### Calculated surface energy and band gap of films that contain barium

This table brings together 10 films that contain barium and reports their surface energy and band gap, which we compute with PBE in VASP 6.6.1.

```
crystal	crystal structure	film	surface energy (J/m²)	band gap (eV)
BaGeF6(11-20)	R-3m	3.7 Å	0.23	5.8
BaPb(010)	Cmcm	19.4 Å	0.23	0.0
Ba2AgSb(110)	Heusler	11.8 Å	0.42	0.2
BaCO3(11-20)	R3m	10.8 Å	0.44	3.9
Ba2SnO4(001)	I4/mmm	20.2 Å	0.46	2.3
BaSn(001)	Cmcm	18.9 Å	0.46	0.0
BaPtAs(001)	P2_13	6.8 Å	0.59	0.0
Ba2MnO3(001)	C2/c	6.3 Å	0.64	0.3
BaMnCoGe2(010)	Fdd2	5.3 Å	0.88	0.0
BaSn2PbO6(100)	I-42m	11.7 Å	0.94	0.9
```

Knowing the band gap of a crystal here tells little about its surface energy.